The table below lists the distance to the site's neighbours, substitution energy and change in volume per atom of 20 point defects in crystals that contain germanium. All values were calculated with PET-MAD-S 1.6 in UPET 0.3.1.

| crystal | crystal structure | defect | mean distance to neighbours (Å) | substitution energy (eV) | change in volume (%) |
|---|---|---|---|---|---|
| YGe3 | Cmcm | Lu-doped, cell of 32 atoms | 3.01 | 0.3 | -0.65 |
| LaAl2Ge2 | P-3m1 | Cd-doped, cell of 30 atoms | 2.69 | 0.1 | 1.28 |
| WSiGe | I4mm | Nb-doped, cell of 27 atoms | 2.68 | -0.9 | 0.88 |
| MoSiGe | I4mm | W-doped, cell of 27 atoms | 2.66 | 0.6 | 0.03 |
| SiGe2Sn | R3m | In-doped, cell of 32 atoms | 2.60 | -0.1 | 1.71 |
| Si2Ge5Sn | P3m1 | Tl-doped, cell of 32 atoms | 2.59 | 0.9 | 0.09 |
| NiPt5SiGe3 | Amm2 | As-doped, cell of 30 atoms | 2.56 | 0.4 | 0.19 |
| PdIrGe | P-62m | Al-doped, cell of 27 atoms | 2.56 | -0.6 | -0.24 |
| SiGe9 | R3m | In-doped, cell of 40 atoms | 2.55 | 0.6 | 1.22 |
| LaCu2Ge2 | I4/mmm | Al-doped, cell of 25 atoms | 2.46 | 0.4 | 0.25 |
| Si7Ge | Pm | As-doped, cell of 32 atoms | 2.44 | 0.1 | 0.24 |
| SiGe11 | Cm | P-doped, cell of 24 atoms | 2.44 | 0.4 | -0.28 |
| Si3Ge | P-4m2 | As-doped, cell of 32 atoms | 2.43 | 0.1 | -0.11 |
| Si5Ge9 | R3m | P-doped, cell of 42 atoms | 2.41 | 0.4 | -0.29 |
| Si3Ge2SnC2 | Pmm2 | P-doped, +3% biaxial strain in the (001) plane, cell of 32 atoms | 2.39 | -0.3 | -0.42 |
| Si7Ge3 | Cm | P-doped, cell of 30 atoms | 2.35 | 0.1 | -0.62 |
| Si4GeC2 | R3m | As-doped, cell of 42 atoms | 2.31 | 0.0 | 0.39 |
| SiGe2C3 | Cm | In-doped, cell of 36 atoms | 2.21 | 1.2 | 1.93 |
| Si4GeC3 | Pmm2 | Ga-doped, cell of 32 atoms | 2.03 | -0.4 | 0.45 |
| Si2Ge3C | Cm | As-doped, cell of 36 atoms | 2.03 | 0.4 | 0.15 |

In the present set, the change in volume per atom offers no clear indication of the substitution energy. Of all the entries, In-doped SiGe2C3 shows the highest substitution energy (1.2 eV), while Nb-doped WSiGe shows the lowest substitution energy (-0.9 eV). Only neutral defects are considered, and the energies assume that atoms are exchanged with the pure elements.